For 11 crystals that contain germanium, we calculated minimum optical phonon frequency, estimated Vickers hardness and Poisson's ratio with PET-OMAD-S, using UPET. The results are given in the following table.

```
crystal     structure  min. optical phonon at Γ (cm⁻¹)  estimated Vickers hardness (GPa)  Poisson's ratio
Si3Ge9Sn4        P3m1                               25                               4.6             0.28
Si3Ge4Sn2C       Imm2                               27                               4.0             0.35
Si5Ge3Sn2         R3m                               31                               4.5             0.31
SiGe3Sn2           Cm                               38                               4.4             0.28
Si3GeSn2         P3m1                               40                               4.3             0.30
Ge11Sn             Cm                               40                               5.3             0.25
GeSn4C3          Amm2                               64                               7.8             0.27
Si3Ge            P2/m                               68                               7.2             0.26
SiGe9              Cm                               70                               6.2             0.25
GeSn3C2         I-4m2                               78                               7.0             0.29
Si3GeC2        C222_1                              150                              17.0             0.20
```

Of all entries, Si3Ge4Sn2C shows the lowest estimated Vickers hardness, 4.0 GPa, and Si3GeC2 the highest, 17.0 GPa. When the crystals are compared pairwise, the one with the higher estimated Vickers hardness mostly has the higher minimum optical phonon frequency too. Against this trend, Si3Ge9Sn4 has a higher estimated Vickers hardness than Si3GeSn2 (4.6 GPa versus 4.3 GPa), and still the minimum optical phonon frequency of Si3Ge9Sn4 is lower: 25 cm⁻¹ against 40 cm⁻¹.